What follows is a table of bulk modulus and volume per atom for 9 crystals that contain mercury, computed with SevenNet-l3i5 in SevenNet 0.13.0.

| crystal | structure | bulk modulus (GPa) | volume per atom (Å³) |
|---|---|---|---|
| Zn7HgSe8 | Pm | 54.1 | 24.557 |
| Ta3Nb3HgSn | R3 | 175.3 | 18.893 |
| ZnHgO2 | P3m1 | 96.4 | 15.186 |
| Cu2HgSnSe4 | I-4 | 53.2 | 25.513 |
| Zn2Hg2SeS3 | P3m1 | 52.3 | 24.366 |
| Cu2HgSiO4 | P-3m1 | 146.4 | 12.513 |
| CdHgTeS | P3m1 | 37.1 | 31.471 |
| Zn7HgSe7S | Pm | 55.6 | 24.099 |
| ZnCdHg2Te4 | I-42m | 35.9 | 34.799 |

Ta3Nb3HgSn has the highest bulk modulus here (175.3 GPa), and ZnCdHg2Te4 the lowest (35.9 GPa). In general, a higher bulk modulus goes with a smaller volume per atom in this table. Not every crystal follows the trend. For Zn7HgSe8 the bulk modulus is 54.1 GPa, higher than the 52.3 GPa of Zn2Hg2SeS3, and still its volume per atom (24.557 Å³) is larger than that of Zn2Hg2SeS3 (24.366 Å³). Splitting the table, the 3 crystals that contain sulfur average 48.3 GPa in bulk modulus, and the others 93.6 GPa.